Table of transverse speed of sound, maximum zone-centre phonon frequency without LO shift, Young's modulus and lattice parameter a for crystals of space group Pm-3

Listed are 11 crystals of space group Pm-3 with their transverse speed of sound, maximum zone-centre phonon frequency without LO shift, Young's modulus and lattice parameter a, all calculated with MACE-MPA-0 as implemented in MACE.

\begin{tabular}{lrrrr}
\hline
crystal & transverse speed of sound (km/s) & max. phonon at Γ, no LO shift (cm⁻¹) & Young's modulus (GPa) & a (Å) \\
\hline
Nb6HgSn & 2.57 & 131.00 & 162.75 & 5.328 \\
Nb6GaPb & 2.57 & 133.06 & 160.73 & 5.284 \\
PtIrMo6 & 2.38 & 154.99 & 202.97 & 4.986 \\
Hf6GaPb & 1.88 & 165.53 & 117.27 & 5.546 \\
V6FeGe & 3.39 & 181.42 & 208.36 & 4.669 \\
V6RuGe & 3.37 & 217.55 & 223.47 & 4.730 \\
Cr6CdGe & 2.90 & 242.23 & 180.44 & 4.689 \\
Nb6CoCu & 2.82 & 250.51 & 180.32 & 5.094 \\
Mo6SiAs & 2.81 & 286.56 & 202.93 & 4.945 \\
AlGaMo6 & 3.40 & 317.66 & 279.34 & 4.972 \\
Cr6SiAs & 4.05 & 321.81 & 311.47 & 4.517 \\
\hline
\end{tabular}

Crystals with a higher maximum zone-centre phonon frequency without LO shift mostly have a higher transverse speed of sound as well, though not without exception. The tendency does not hold for Mo6SiAs and V6FeGe. With a higher maximum zone-centre phonon frequency without LO shift (286.56 cm⁻¹ against 181.42 cm⁻¹), Mo6SiAs still has a lower transverse speed of sound (2.81 km/s against 3.39 km/s). The mean maximum zone-centre phonon frequency without LO shift is 171.52 cm⁻¹ for the 3 crystals that contain niobium and 235.97 cm⁻¹ for all others.